The table below lists the maximum zone-centre phonon frequency without LO shift and Debye temperature of 11 crystals that contain arsenic, calculated with PET-MAD-S 1.6 in UPET.

| crystal | structure | max. phonon at Γ, no LO shift (cm⁻¹) | elastic Debye temperature (K) |
|---|---|---|---|
| Al3SbAsP | P3m1 | 415.9 | 365 |
| Al5As3P2 | Imm2 | 434.2 | 433 |
| Al3AsP2 | P3m1 | 440.3 | 475 |
| RuAs4 | P2_1/c | 278.3 | 400 |
| CuAsN2 | I-42d | 746.2 | 520 |
| Y2GaBAs4 | Pm | 616.5 | 330 |
| Ga4InAsP4 | R3m | 382.8 | 363 |
| GaIn3Sb2As2 | Pmm2 | 229.5 | 224 |
| Sr2Ag2BiAs | P-6m2 | 165.6 | 219 |
| In3TlAs3P | Amm2 | 287.4 | 222 |
| ZnSnAs2 | P3m1 | 239.3 | 266 |

At 520 K, the Debye temperature of CuAsN2 is the highest in the set. At the other end, Sr2Ag2BiAs has a Debye temperature of 219 K. As a rule, though not in every case, the Debye temperature is higher where the maximum zone-centre phonon frequency without LO shift is higher. The tendency does not hold for Y2GaBAs4 and RuAs4. The maximum zone-centre phonon frequency without LO shift is 616.5 cm⁻¹ for Y2GaBAs4 and 278.3 cm⁻¹ for RuAs4, while the Debye temperature is 330 K and 400 K respectively, so the Debye temperature of Y2GaBAs4 is lower. For the 3 entries that contain indium, the mean Debye temperature comes to 270 K. For all other entries it is 376 K.